**Calculated outward shift of the neighbours, defect formation energy and maximum shift of a host atom, point defects in crystals that contain aluminium**

Calculated values of outward shift of the neighbours, defect formation energy and maximum shift of a host atom for 14 point defects in crystals that contain aluminium are given below. All runs used PET-OMat-S+D3(BJ) in UPET.

| crystal | crystal structure | defect | mean outward shift of neighbours (Å) | defect formation energy (eV) | max. shift of a host atom (Å) |
|---|---|---|---|---|---|
| Al8Se5S3 | P3m1 | Al vacancy (site 3 of 8), cell of 47 atoms | -0.680 | 2.5 | 1.2 |
| AlIn3Sb2P2 | R3m | In vacancy (next to 1 P and 3 Sb), cell of 31 atoms | -0.519 | 1.0 | 0.6 |
| Al4Se3S | Cm | Al-on-S antisite, cell of 32 atoms | 0.401 | 4.4 | 0.5 |
| AlGa2InO6 | R3 | In vacancy, cell of 39 atoms | 0.084 | 8.0 | 0.3 |
| AlGaO3 | R32 | Ga vacancy, cell of 39 atoms | 0.137 | 8.8 | 0.3 |
| Al2Ga3InN6 | Cm | Al vacancy (site 1 of 2), cell of 35 atoms | 0.191 | 9.6 | 0.3 |
| Ga3AlN4 | Cm | Al vacancy (site 1 of 2), cell of 31 atoms | 0.234 | 9.4 | 0.3 |
| Al2InAsP2 | P3m1 | In-on-As antisite, cell of 54 atoms | 0.160 | 3.2 | 0.2 |
| Al4GaP5 | Imm2 | Ga-on-P antisite (next to 4 Al), cell of 30 atoms | 0.140 | 3.6 | 0.2 |
| Sc2AlInN4 | P2/m | Al-on-Sc antisite (site 2 of 2), cell of 32 atoms | -0.086 | 1.6 | 0.1 |
| Al3As2P | P3m1 | As-on-P antisite, cell of 24 atoms | 0.059 | 0.3 | 0.1 |
| AlGa3P4 | P-43m | P-on-Ga antisite, cell of 32 atoms | -0.053 | 2.5 | 0.1 |
| Al3Ga2As2P3 | Cm | P-on-Ga antisite (next to 3 As and 1 P), cell of 30 atoms | 0.017 | 2.4 | 0.0 |
| GaAlAs2 | I-42d | Ga-on-Al antisite, cell of 40 atoms | 0.008 | 0.2 | 0.0 |

Of the crystals in the table, the Al vacancy in Al2Ga3InN6 had the highest defect formation energy (9.6 eV) and the Ga-on-Al antisite in GaAlAs2 the lowest defect formation energy (0.2 eV). A larger outward shift of the neighbours tended to go with a higher defect formation energy in this table. The As-on-P antisite in Al3As2P and the Al vacancy in Al8Se5S3 were one exception. Although the As-on-P antisite in Al3As2P had the larger outward shift of the neighbours (0.059 Å, against -0.680 Å for the Al vacancy in Al8Se5S3), its defect formation energy of 0.3 eV was lower than the 2.5 eV of the Al vacancy in Al8Se5S3. The In-on-As antisite in Al2InAsP2 and the In vacancy in AlGa2InO6 also went against the trend. The In-on-As antisite in Al2InAsP2 had the larger outward shift of the neighbours of the two (0.160 Å against 0.084 Å), but its defect formation energy was lower, at 3.2 eV against 8.0 eV for the In vacancy in AlGa2InO6. For the 4 crystals that contain arsenic, the mean defect formation energy came to 1.5 eV. For the remaining crystals it came to 5.1 eV. Energies of the neutral defects were referenced to the pure elements, with which atoms were exchanged.